# Volume per atom and formation energy of crystals that contain indium

Listed below are 13 crystals that contain indium. Their volume per atom and formation energy were calculated in CP2K with PBE+D3. Whether each of these crystals can be made is not shown by such calculations, and some are known only on paper.

```
crystal      structure  volume per atom (Å³)  formation energy (eV/atom)
InBiSb6Te12         Pm                 33.10                       -0.17
GaIn5Bi5As        Pmm2                 29.40                       -0.01
AlInSbAs          Pmm2                 29.22                       -0.23
In4Te3S3            Cm                 28.24                       -0.51
Ga3InSb2As2       Cmm2                 28.00                       -0.21
InBiSe3         P2_1/m                 27.49                       -0.46
Al3InSb2P2          Pm                 25.95                       -0.28
In2Se3            R-3m                 25.80                       -0.54
InAgCl4           C2/m                 25.42                       -1.01
GaInP2          Pmc2_1                 23.22                       -0.34
CuInS2            P3m1                 21.37                       -0.51
RbInCu2O4         Amm2                 14.49                       -0.72
Lu2GaInO6           R3                 12.66                       -2.61
```

GaIn5Bi5As tops the table in formation energy with -0.01 eV/atom, and Lu2GaInO6 comes last with -2.61 eV/atom. On the whole, the larger the volume per atom, the higher the formation energy. Against the trend, In4Te3S3 has a larger volume per atom than Al3InSb2P2, 28.24 Å³ against 25.95 Å³, while its formation energy of -0.51 eV/atom is lower than the -0.28 eV/atom of Al3InSb2P2. In2Se3 and GaInP2 are a further exception: In2Se3 has the larger volume per atom (25.80 Å³ against 23.22 Å³), yet its formation energy is lower (-0.54 eV/atom against -0.34 eV/atom).